For 15 crystals of three elements, the minimum direct gaps were calculated with PBE using GPAW, and the results are collected below. All calculations start from structures that had already been relaxed with r2SCAN. Keep in mind that the mean atomic mass comes straight from the formula, not from the calculations.

\begin{tabular}{lrrr}
\hline
crystal & structure & mean atomic mass (u) & minimum direct gap (eV) \\
\hline
CaTiO3 & cubic perovskite & 27.2 & 2.4 \\
TiNiO3 & R3c & 30.9 & 1.2 \\
Si5PbN8 & R-3m & 32.8 & 1.2 \\
ZrGeO4 & I4\_1/a & 38.0 & 4.1 \\
Y3AlN4 & Cm & 43.7 & 1.8 \\
Nb2SnO6 & P-3m1 & 44.5 & 1.3 \\
Li3AuO & Pm-3m & 46.8 & 0.8 \\
Sr2In2O5 & Ima2 & 53.9 & 1.0 \\
Hf2TiO6 & P-3m1 & 55.6 & 2.0 \\
CsTaS3 & P6\_3mc & 82.0 & 0.5 \\
Cs4As3Cl3 & Cm & 86.3 & 0.5 \\
Zr3HfSe8 & P1 & 90.3 & 0.8 \\
Zr3HfSe8 & P-43m & 90.3 & 0.5 \\
CdHgS2 & Pmn2\_1 & 94.3 & 0.3 \\
InTlTe2 & I4/mcm & 143.6 & 0.7 \\
\hline
\end{tabular}

Crystals with a larger minimum direct gap mostly have a lower mean atomic mass. Hf2TiO6 and TiNiO3 go against this: Hf2TiO6 has a minimum direct gap of 2.0 eV and TiNiO3 one of 1.2 eV, but the mean atomic mass is 55.6 u for Hf2TiO6 and 30.9 u for TiNiO3, so that of Hf2TiO6 is higher.

ZrGeO4 has the largest minimum direct gap in the table, at 4.1 eV, and CdHgS2 the smallest, at 0.3 eV. On average, the minimum direct gap comes to 1.8 eV for the 7 crystals that contain oxygen and to 0.8 eV for the remaining ones.